The bulk modulus, Poisson's ratio and elastic constant C44 in the following table are calculated values. They were obtained with PBEsol in VASP 6.6.1 for 10 crystals with the Heusler structure.

```
crystal  bulk modulus (GPa)  Poisson's ratio  C44 (GPa)
VInFe2               215.80             0.32      88.12
Ga2CoRu              213.86             0.30     108.12
Cs2BrCl               16.99             0.27       7.51
NaLi2Sb               30.75             0.18      33.10
TiAlAu2              157.47             0.41      68.91
ZrGaCo2              183.41             0.32      91.01
Ti2VPt               182.58             0.33      64.07
Li2InCu               46.29             0.33      46.34
ScZn2Ni              116.92             0.39      69.48
Mg2CdAu               72.09             0.35      51.31
```

The bulk modulus ranges from 16.99 GPa for Cs2BrCl to 215.80 GPa for VInFe2. On the whole, the bulk modulus rises with the elastic constant C44: where the elastic constant C44 is higher, the bulk modulus is mostly higher too. ScZn2Ni and Ti2VPt go against this tendency. The elastic constant C44 is 69.48 GPa for ScZn2Ni and 64.07 GPa for Ti2VPt, so it is higher for ScZn2Ni, but the bulk modulus of ScZn2Ni is lower: 116.92 GPa compared with 182.58 GPa.